### Maximum zone-centre phonon frequency without LO shift and mean nearest-neighbour distance of crystals of space group C2/c: Calculated Values

For 16 crystals of space group C2/c, the maximum zone-centre phonon frequency without LO shift and mean nearest-neighbour distance were calculated with MACE-MPA-0 using MACE 0.3.16, and the table gives the results.

| crystal | max. phonon at Γ, no LO shift (cm⁻¹) | mean nearest-neighbour distance (Å) |
|---|---|---|
| SiO2 | 1176.3 | 1.620 |
| Sr2ScTaO6 | 789.5 | 2.142 |
| K2GeO3 | 753.8 | 2.064 |
| ScGaO3 | 742.4 | 1.882 |
| Co4B3 | 721.8 | 1.964 |
| NbAg3O4 | 684.5 | 2.004 |
| CuAg2O3 | 473.4 | 1.997 |
| LiZn2O3 | 422.6 | 2.082 |
| LaNbS4 | 383.0 | 2.446 |
| Cr2Cl5 | 302.1 | 2.376 |
| Pb2TeS5 | 256.0 | 2.574 |
| Al2AuBi2 | 241.1 | 2.737 |
| Cr2Br5 | 238.3 | 2.533 |
| Co2Ir | 237.9 | 2.548 |
| NiPd3 | 228.4 | 2.661 |
| Sr2ZnPd2 | 157.5 | 2.854 |

Where the maximum zone-centre phonon frequency without LO shift is higher, the mean nearest-neighbour distance is usually smaller. Sr2ScTaO6 and CuAg2O3 run against this tendency: Sr2ScTaO6 has the higher maximum zone-centre phonon frequency without LO shift (789.5 cm⁻¹ against 473.4 cm⁻¹), yet its mean nearest-neighbour distance is larger, 2.142 Å against 1.997 Å. At 1176.3 cm⁻¹, the maximum zone-centre phonon frequency without LO shift of SiO2 is the highest in the set, and at 157.5 cm⁻¹, that of Sr2ZnPd2 is the lowest.